A table of minimum direct gap, ionisation energy and electron affinity for films with (010) faces that contain oxygen

Below are the minimum direct gap, ionisation energy and electron affinity of 8 films with (010) faces that contain oxygen. Each value comes from an LDA calculation carried out in VASP. The calculations use crystal structures that had already been relaxed with another method, PBE.

| crystal | crystal structure | film | minimum direct gap (eV) | ionisation energy (eV) | electron affinity (eV) |
|---|---|---|---|---|---|
| NbVO5(010) | Cm | 3.7 Å | 2.189 | 7.203 | 5.1 |
| SiO2(010) | Cc | 13.2 Å | 1.509 | 6.885 | 5.4 |
| LaBO3(010) | P2_1/m | 10.3 Å | 3.669 | 6.708 | 3.0 |
| HfTiO4(010) | P2_1/c | 9.5 Å | 2.826 | 7.889 | 5.1 |
| ZrO2(010) | P2_1/c | 5.2 Å | 2.260 | 4.223 | 2.0 |
| GeSnO4(010) | Cmmm | 6.6 Å | 1.188 | 8.019 | 6.8 |
| ZrHfO4(010) | P2_1/m | 7.2 Å | 3.528 | 6.333 | 2.9 |
| TiO2(010) | Pnma | 7.5 Å | 3.146 | 8.031 | 4.9 |

The electron affinity and the minimum direct gap largely run against each other: a larger electron affinity usually comes with a smaller minimum direct gap. LaBO3(010) and ZrO2(010) provide a counterexample. The electron affinity of LaBO3(010) is larger (3.0 eV against 2.0 eV), but the minimum direct gap of LaBO3(010) is larger (3.669 eV against 2.260 eV). At 3.669 eV, the minimum direct gap of LaBO3(010) is the largest in the table. At the other end stands GeSnO4(010), whose minimum direct gap of 1.188 eV is the smallest.